### Crystals that contain vanadium: density, volume per atom and minimum direct gap

The table lists the density, volume per atom and minimum direct gap of 8 crystals that contain vanadium, calculated with PW91 in SIESTA 5.4.2. Mean atomic masses are taken from the formulas, not from the calculations.

| crystal | mean atomic mass (u) | density (g/cm³) | volume per atom (Å³) | minimum direct gap (eV) |
|---|---|---|---|---|
| YVO4 (I4_1/amd) | 34.0 | 4.150 | 13.6 | 2.9 |
| YVO4 (I4_1/a) | 34.0 | 4.676 | 12.1 | 2.7 |
| TaNbV2O10 (Pm) | 38.3 | 4.760 | 13.3 | 1.8 |
| VInO4 (I4_1/a) | 38.3 | 5.543 | 11.5 | 1.6 |
| LaVN2F2 (Imma) | 42.6 | 4.232 | 16.7 | 1.3 |
| TaVO5 (Pmc2_1) | 44.6 | 4.688 | 15.8 | 1.9 |
| TaVO5 (I4mm) | 44.6 | 4.312 | 17.2 | 0.2 |
| LuVO4 (I4_1/a) | 48.3 | 6.888 | 11.6 | 2.5 |

No crystal in the table exceeds the volume per atom of TaVO5 (I4mm), 17.2 Å³, and none falls below that of VInO4, 11.5 Å³. Volume per atom and density mostly change in opposite directions, with larger volumes per atom going along with lower densities. The trend does not always hold. TaVO5 (I4mm) has a larger volume per atom than YVO4 (I4_1/amd) (17.2 Å³ against 13.6 Å³), yet its density is higher: 4.312 g/cm³ compared with 4.150 g/cm³. Although the atoms of TaVO5 (I4mm) take up more room than those of YVO4 (I4_1/amd), TaVO5 (I4mm) is denser. The reason is its higher mean atomic mass, 44.6 u compared with 34.0 u. Density is mean atomic mass divided by volume per atom, so the heavier atoms outweigh the larger volume.